Calculated mean nearest-neighbour distance, density and band gap for crystals that contain oxygen

The numbers in this table are calculated, not measured: mean nearest-neighbour distance, density and band gap for 13 crystals that contain oxygen, from revPBE+D3(BJ) runs in SIESTA.

```
crystal,structure,mean nearest-neighbour distance (Å),density (g/cm³),band gap (eV)
Na2CO3,C2/m,1.68,2.6,4.40
Li2PNO2,Cmc2_1,1.70,2.7,6.04
Al2O3,R-3c,1.86,4.0,6.20
RbCuO,I4/mmm,2.18,4.3,1.27
Mg3ZnO4,P4/mmm,2.11,4.4,2.87
MgZnO2,P-6m2,2.02,4.4,1.48
Cs2O,R-3m,2.86,4.6,1.16
Cs2IBrO6,Cm,2.08,4.6,2.70
MgSnO2,P2_1/m,2.06,4.6,1.62
AlIn3O6,R3,2.01,6.5,1.57
SnO2,rutile,2.10,6.5,0.32
Sn3PbO4,Pmm2,2.27,7.1,0.22
ZnPb3O4,P4mm,2.25,8.6,1.35
```

Band gap and mean nearest-neighbour distance tend to move in opposite directions here: where the band gap is larger, the mean nearest-neighbour distance is mostly smaller. Mg3ZnO4 and MgZnO2 don't fit this. The band gap of Mg3ZnO4 is larger (2.87 eV vs. 1.48 eV), but its mean nearest-neighbour distance of 2.11 Å is larger than the 2.02 Å of MgZnO2. Likewise for ZnPb3O4 and SnO2: with 1.35 eV against 0.32 eV, ZnPb3O4 has the larger band gap, yet ZnPb3O4 is the one whose mean nearest-neighbour distance is larger (2.25 Å vs. 2.10 Å). Cs2O comes out with the largest mean nearest-neighbour distance, 2.86 Å. The smallest mean nearest-neighbour distance belongs to Na2CO3, at 1.68 Å.